Calculated volume per atom and density for crystals that contain calcium

For 18 crystals that contain calcium we calculated the volume per atom and density with CHGNet 0.3.0 in the chgnet package, and the table collects those values. The mean atomic mass is set by the formula alone, and the calculations don't enter into it.

```
crystal              volume per atom (Å³)  mean atomic mass (u)  density (g/cm³)
CaAl2 (cubic Laves)                  21.4                  31.3             2.43
Ca2As2O7 (C2/m)                      15.1                  31.1             3.41
Ca2VGaO6 (P2_1/c)                    11.2                  29.7             4.39
CaCo2As2 (I4/mmm)                    16.5                  61.6             6.19
CaO (rock salt)                      14.3                  28.0             3.26
Ca2Pd2Ge (Fdd2)                      21.8                  73.1             5.58
CaCl2 (fluorite)                     25.7                  37.0             2.39
CaSnO3 (R3m)                         13.7                  41.4             5.01
CaNi4O8 (R-3m)                       12.2                  31.0             4.20
CaFeClO2 (C2/m)                      16.9                  32.7             3.21
Sr3Ca (Cu3Au type)                   51.6                  75.7             2.44
Ca3Hg2 (P4/mbm)                      30.9                 104.3             5.61
SrCaZrVO6 (Pmmm)                     13.1                  36.6             4.63
CaGeH2O4 (I-42d)                     10.5                  22.3             3.52
Ca2Cu6P5 (I4/mmm)                    15.2                  47.4             5.18
Ca3WO6 (R-3)                         14.4                  40.0             4.60
CaCoNiP2 (I-4m2)                     14.1                  43.9             5.16
CaTiO3 (Amm2)                        12.1                  27.2             3.72
```

A crystal with a larger volume per atom here usually also has a higher mean atomic mass, though it isn't a strict rule. If you compare CaAl2 with CaCoNiP2, it goes against the trend. CaAl2 has the larger volume per atom (21.4 Å³ against 14.1 Å³), and still its mean atomic mass (31.3 u) is lower than that of CaCoNiP2 (43.9 u). Averaged over the 10 crystals that contain oxygen, the volume per atom is 13.3 Å³, while the others come to 24.6 Å³. Whether all of these crystals can be made is a separate question that calculations of this kind do not answer, since some exist only on paper.